Calculated density, Fermi velocity, density of states near the Fermi level and mean nearest-neighbour distance of crystals that contain tin

This entry covers 14 crystals that contain tin. Their density, Fermi velocity, density of states near the Fermi level and mean nearest-neighbour distance were calculated with PBE, using VASP. With PBE, calculated volumes are usually a little above measured ones. This makes the densities a little too low. The calculations say nothing about whether these crystals can be made. Some have only been computed.

| crystal | structure | density (g/cm³) | mean Fermi velocity (×10⁵ m/s) | DOS within 0.2 eV of the Fermi level (states/eV per atom) | mean nearest-neighbour distance (Å) |
|---|---|---|---|---|---|
| NiSnPF | P4/mmm | 5.43 | 2.3 | 1.068 | 2.2444 |
| V2GeSn | P3m1 | 6.22 | 3.0 | 1.123 | 2.5646 |
| InNiPdSn | P3m1 | 7.97 | 5.6 | 0.532 | 2.6082 |
| CuPdSn2 | P-3m1 | 8.45 | 9.9 | 0.351 | 2.7106 |
| InCuSn | P3m1 | 7.44 | 10.6 | 0.344 | 2.7259 |
| ZnSnSeS | P4/mmm | 5.50 | 8.0 | 0.232 | 2.7832 |
| SnP | rock salt | 5.69 | 13.7 | 0.326 | 2.7952 |
| AgPd2Sn | F-43m | 10.54 | 8.8 | 0.414 | 2.8224 |
| GaAgSn | R3m | 7.47 | 10.0 | 0.397 | 2.8453 |
| InAgAuSn | P3m1 | 9.51 | 10.2 | 0.358 | 2.8624 |
| AuSn | NiAs type | 10.98 | 11.3 | 0.334 | 2.8721 |
| CuSn | P4/mmm | 7.91 | 12.0 | 0.394 | 2.9302 |
| In2NiSn | Heusler | 7.65 | 5.8 | 0.578 | 3.0613 |
| LaSn3 | Cu3Au type | 7.34 | 5.9 | 0.619 | 3.4082 |

Where the density of states near the Fermi level is higher, the Fermi velocity is mostly lower. CuSn has a higher density of states near the Fermi level than ZnSnSeS, at 0.394 states/eV per atom against 0.232 states/eV per atom. Yet its Fermi velocity is higher, at 12.0 ×10⁵ m/s against 8.0 ×10⁵ m/s.

The 3 crystals that contain nickel have a mean density of states near the Fermi level of 0.726 states/eV per atom. The others have a mean of 0.445 states/eV per atom. The highest density of states near the Fermi level here is 1.123 states/eV per atom, for V2GeSn. The lowest is 0.232 states/eV per atom, for ZnSnSeS.